Band gaps of crystals that contain oxygen

Here are the calculated band gaps of 14 crystals that contain oxygen. Method: PBE0@PBE, run in GPAW 26.7.0. The structures were relaxed beforehand with PBE. Unlike the other columns, the mean atomic mass follows directly from the formula.

```
crystal,structure,mean atomic mass (u),band gap (eV)
LuTlO2,R-3m,103,2.86
LuTaO4,P2/c,70,7.01
SrCaPt3O8,R3m,65,3.24
LaYO3,P3m1,55,6.67
TaAlO4,Pbcn,45,5.90
Y2O3,Ia-3,45,6.43
Li2NbBiO6,R3,41,3.52
ZrO2,fluorite,41,6.04
Sb2AsPO8,C2,40,5.44
Mg2ZnCdO4,P4mm,36,2.49
SnSiO4,I4_1/a,35,4.20
K2NaNb3O9,P3m1,35,4.93
RbClO3,R3m,34,7.76
LiGaO2,R-3m,27,6.15
```

Of all crystals here, RbClO3 has the largest band gap (7.76 eV) and Mg2ZnCdO4 the smallest band gap (2.49 eV). In this set, the mean atomic mass does not follow the band gap in any clear way.